The following table holds calculated values. It gives the volume per atom and density for 13 crystals that contain magnesium. The calculations used PBE in VASP. The formula of each crystal gives its mean atomic mass. No calculation is involved in that value.

```
crystal  structure  mean atomic mass (u)  volume per atom (Å³)  density (g/cm³)
MgSi3N2       R-3m                 22.76                 13.46             2.81
Mg2C3       P4/mmm                 16.93                 16.14             1.74
Mg2Be     I4_1/amd                 19.21                 20.09             1.59
MgCd3S4     P4/mmm                 61.22                 20.17             5.04
Mg3Si        P-6m2                 25.25                 20.48             2.05
Mg12H           Pm                 22.51                 21.47             1.74
Mg3ZnS4      I-42m                 33.32                 22.35             2.48
Mg3As2       Pm-3m                 44.55                 23.84             3.10
Mg3Te2O     I4/mmm                 57.35                 26.62             3.58
Mg4Se        P-43m                 35.24                 26.65             2.20
MgSe          Cmmm                 51.64                 27.03             3.17
MgCdTe3       R-3m                103.90                 36.02             4.79
MgBe2I6         P1                 89.30                 41.03             3.61
```

In most cases, the crystal with the higher mean atomic mass also has the larger volume per atom. MgCd3S4 and Mg4Se form an exception. MgCd3S4 has the higher mean atomic mass of the two, with 61.22 u against 35.24 u. Its volume per atom, however, is smaller, with 20.17 Å³ against 26.65 Å³.